# Calculated values of maximum shift of a host atom, defect formation energy and outward shift of the neighbours for point defects in crystals that contain silicon

The following table gives the maximum shift of a host atom, defect formation energy and outward shift of the neighbours for 13 point defects in crystals that contain silicon. These values come from PBE calculations carried out in the unnamed plane-wave code.

| crystal | crystal structure | defect | max. shift of a host atom (Å) | defect formation energy (eV) | mean outward shift of neighbours (Å) |
|---|---|---|---|---|---|
| ZrSi2N4 | Pm | N vacancy (site 8 of 8), cell of 27 atoms | 0.24 | 3.204 | -0.022 |
| Ru2SiGe | P2_1 | Si vacancy, cell of 31 atoms | 0.14 | 2.898 | -0.035 |
| Si10GeC | Cm | Si vacancy (site 3 of 10), cell of 35 atoms | 0.73 | 2.718 | -0.319 |
| Co2Si | Pnma | Co-on-Si antisite, cell of 24 atoms | 0.05 | 2.610 | 0.008 |
| Si8Ge3Sn | Cm | Si vacancy (site 4 of 8), cell of 23 atoms | 0.27 | 2.479 | -0.068 |
| CoSi2 | fluorite | Co-on-Si antisite, cell of 48 atoms | 0.02 | 2.450 | -0.003 |
| Si5GeC4 | I-4 | Ge vacancy, cell of 39 atoms | 0.33 | 2.318 | -0.247 |
| Ti2SiGe | P2/m | Ti vacancy, cell of 23 atoms | 0.11 | 1.824 | -0.034 |
| SiGe4Sn3 | P3m1 | Ge vacancy (site 2 of 4), cell of 31 atoms | 0.60 | 1.386 | -0.363 |
| SiO2 | P6_322 | O vacancy (site 1 of 2), cell of 35 atoms | 0.64 | 0.843 | -0.316 |
| Si7Ge4Sn | Cm | Sn-on-Si antisite (site 1 of 7), cell of 24 atoms | 0.22 | 0.492 | 0.153 |
| HfCoNiSi2 | I-4m2 | Ni-on-Co antisite, cell of 25 atoms | 0.01 | -0.082 | 0.013 |
| Si5Ge4Sn | Imm2 | Si-on-Sn antisite, cell of 50 atoms | 0.19 | -0.369 | -0.183 |

Of the crystals in the table, the Sn-on-Si antisite in Si7Ge4Sn has the largest outward shift of the neighbours (0.153 Å) and the Ge vacancy in SiGe4Sn3 the smallest outward shift of the neighbours (-0.363 Å). Where the maximum shift of a host atom is larger, the outward shift of the neighbours is usually smaller. The trend does not hold for the Sn-on-Si antisite in Si7Ge4Sn and the Co-on-Si antisite in CoSi2. Although the maximum shift of a host atom of the Sn-on-Si antisite in Si7Ge4Sn is larger (0.22 Å compared with 0.02 Å), its outward shift of the neighbours is larger, at 0.153 Å against -0.003 Å. For the 3 crystals that contain cobalt, the mean outward shift of the neighbours is 0.006 Å. The remaining crystals average -0.143 Å.

Energies are given for neutral defects, with the pure elements as the source and sink of exchanged atoms.